# Results for crystals of space group R3m: isotopically pure lattice thermal conductivity at 300 K, volume per atom and density

Calculated values of isotopically pure lattice thermal conductivity at 300 K, volume per atom and density for 7 crystals of space group R3m are given below. All runs used PBEsol in the unnamed plane-wave code.

\begin{tabular}{lrrr}
\hline
crystal & lattice thermal conductivity at 300 K, single isotopes (W/(m K)) & volume per atom (Å³) & density (g/cm³) \\
\hline
B7Sb2As2P3 & 173.06 & 13.9 & 4.81 \\
Si3Ge5 & 37.32 & 21.7 & 4.28 \\
Al2GaIn2As5 & 15.36 & 24.9 & 4.86 \\
AlGaIn2Sb4 & 10.96 & 31.7 & 5.33 \\
Ga2O3 & 7.61 & 10.3 & 6.07 \\
Ge5Sn3 & 6.12 & 27.3 & 5.48 \\
Mg2Cd3Te5 & 4.65 & 33.8 & 5.02 \\
\hline
\end{tabular}

At the top of the range for density stood Ga2O3 with 6.07 g/cm³, and at the bottom stood Si3Ge5 with 4.28 g/cm³. Crystals with a higher isotopically pure lattice thermal conductivity at 300 K mostly had a lower density. One case ran the other way: Ga2O3, with the higher isotopically pure lattice thermal conductivity at 300 K (7.61 W/(m K) against 4.65 W/(m K) for Mg2Cd3Te5), had a density of 6.07 g/cm³, higher than the 5.02 g/cm³ of Mg2Cd3Te5. The mean density was 5.42 g/cm³ among the 3 crystals that contain gallium and 4.90 g/cm³ among the rest.